# Computed density, mean nearest-neighbour distance and formation energy for crystals that contain magnesium

For 20 crystals that contain magnesium, the density, mean nearest-neighbour distance and formation energy were calculated with MACE-MPA-0 in MACE 0.3.16 and are given below.

\begin{tabular}{lrrr}
\hline
crystal & density (g/cm³) & mean nearest-neighbour distance (Å) & formation energy (eV/atom) \\
\hline
MgCN2 (R-3m) & 2.3 & 1.49 & -0.703 \\
Mg4As2S (P4/mmm) & 3.0 & 2.65 & -0.595 \\
CaMgTi2P4 (P4/mmm) & 3.3 & 2.61 & -0.729 \\
LaMg2Al3 (P6/mmm) & 3.4 & 2.91 & -0.203 \\
MgO (R-3m) & 3.4 & 2.13 & -2.775 \\
Mg2TiO4 (Imma) & 3.4 & 1.99 & -3.019 \\
Mg2SiO4 (Pbam) & 3.7 & 1.88 & -2.796 \\
MgSiO3 (R-3) & 3.7 & 1.83 & -2.858 \\
LaMg2 (P6\_3/mmc) & 3.7 & 3.31 & 0.037 \\
Mg3PbS4 (Pm-3m) & 4.1 & 2.74 & -1.040 \\
MgZnO2 (F-43m) & 4.1 & 1.99 & -2.162 \\
MgBeHgS3 (P3m1) & 4.3 & 2.30 & -0.749 \\
Mg2Sn2SeS3 (Pm) & 4.3 & 2.73 & -0.837 \\
MgSiAs2 (R-3m) & 4.5 & 2.60 & -0.138 \\
MgZn3O4 (P-43m) & 4.8 & 1.99 & -1.869 \\
Mg2Zn3CdO6 (Cm) & 4.8 & 2.01 & -1.884 \\
MgAl4HgO8 (F-43m) & 5.2 & 1.97 & -2.674 \\
MgCd2HgSe4 (Pmm2) & 5.4 & 2.65 & -0.682 \\
LiMg2Hg (Heusler) & 5.5 & 2.93 & -0.248 \\
MgCr4Te8 (R-3m) & 5.8 & 2.74 & -0.296 \\
\hline
\end{tabular}

- The highest formation energy belongs to LaMg2 and the lowest formation energy to Mg2TiO4.
- The formation energy follows the mean nearest-neighbour distance in most cases: a larger mean nearest-neighbour distance, a higher formation energy.
- The trend does not hold for MgO compared with MgCN2. With a mean nearest-neighbour distance of 2.13 Å against 1.49 Å, MgO still has the lower formation energy, -2.775 eV/atom against -0.703 eV/atom.
- Mg3PbS4 versus MgSiAs2 is a further counterexample: the mean nearest-neighbour distance is larger for Mg3PbS4 (2.74 Å against 2.60 Å), whereas the formation energy is lower for Mg3PbS4 (-1.040 eV/atom against -0.138 eV/atom).
- Of the entries, 8 contain oxygen. Their mean formation energy is -2.505 eV/atom, compared with -0.515 eV/atom for the remainder.